Poisson's ratio, elastic constant C44, elastic constant C13 and elastic constant C33 of crystals of space group R-3m

I calculated the Poisson's ratio, elastic constant C44, elastic constant C13 and elastic constant C33 of 15 crystals of space group R-3m with PBEsol in VASP, and the results are in the table below.

| crystal | Poisson's ratio | C44 (GPa) | C13 (GPa) | C33 (GPa) |
|---|---|---|---|---|
| Sc2GeS | 0.30 | 78.1 | 68.4 | 148.03 |
| Y2C | 0.31 | 11.7 | 21.8 | 102.40 |
| RbICl2 | 0.31 | 7.0 | 7.9 | 15.39 |
| KClF2 | 0.36 | 11.3 | 18.8 | 53.25 |
| GaIn3Cd2O8 | 0.35 | 42.9 | 99.0 | 219.68 |
| Ta2Al3Cu | 0.20 | 126.9 | 89.8 | 372.21 |
| YSc2AlN4 | 0.23 | 135.7 | 98.2 | 433.63 |
| AlAgSe2 | 0.39 | 1.9 | 34.4 | 233.85 |
| BaCaC2O6 | 0.36 | 9.8 | 43.4 | 76.15 |
| ZrNiSi4 | 0.27 | 97.7 | 80.3 | 295.17 |
| AlCuSe2 | 0.38 | 3.5 | 39.3 | 251.90 |
| SnPb4Se3S2 | 0.26 | 49.8 | 43.8 | 81.23 |
| YScAl2N4 | 0.25 | 123.6 | 96.8 | 465.04 |
| NaAgBr2 | 0.35 | 12.9 | 26.0 | 40.84 |
| Ni2PtSi4 | 0.33 | 86.8 | 93.1 | 388.44 |

Of all the crystals here, AlAgSe2 has the highest Poisson's ratio (0.39), while Ta2Al3Cu has the lowest (0.20). On the whole, the elastic constant C44 tends to be lower where the Poisson's ratio is higher. Compare GaIn3Cd2O8 and RbICl2: the Poisson's ratio is higher for GaIn3Cd2O8 (0.35, against 0.31), but the elastic constant C44 is higher (42.9 GPa, against 7.0 GPa). Ni2PtSi4 and SnPb4Se3S2 go against the tendency as well: Ni2PtSi4 has the higher Poisson's ratio (0.33 against 0.26), yet its elastic constant C44 of 86.8 GPa is higher than the 49.8 GPa of SnPb4Se3S2. On average, the Poisson's ratio is 0.26 for the 3 crystals that contain scandium and 0.32 for the remaining ones.